**Crystals that contain gallium, calculated mean nearest-neighbour distance, minimum optical phonon frequency and Debye temperature**

For 8 crystals that contain gallium, mean nearest-neighbour distance, minimum optical phonon frequency and Debye temperature were calculated with SevenNet-0+D3(BJ), using SevenNet 0.13.0.

```
crystal,mean nearest-neighbour distance (Å),min. optical phonon at Γ (cm⁻¹),elastic Debye temperature (K)
ScAlGaN3 (Cc),1.9323,158.66,585
AlGaInN3 (Cc),1.9467,119.41,549
LuGa2InO6 (P-3m1),2.0005,74.82,445
La2AlGaO6 (R-3),2.0216,27.43,425
ScGa6InN8 (R-3m),2.1415,42.24,532
AlGaS3 (Cm),2.2952,72.96,375
AlGa4P5 (R3m),2.3556,46.19,329
Al3Ga4As7 (P1),2.4504,75.11,299
```

The Debye temperature and the mean nearest-neighbour distance tend to move in opposite directions: a higher Debye temperature mostly comes with a smaller mean nearest-neighbour distance. ScGa6InN8 does not fit this trend. Its Debye temperature is higher than that of LuGa2InO6 (532 K against 445 K), yet its mean nearest-neighbour distance is larger (2.1415 Å against 2.0005 Å). Calculations of this kind leave open whether all these crystals can be made. Some exist only on paper.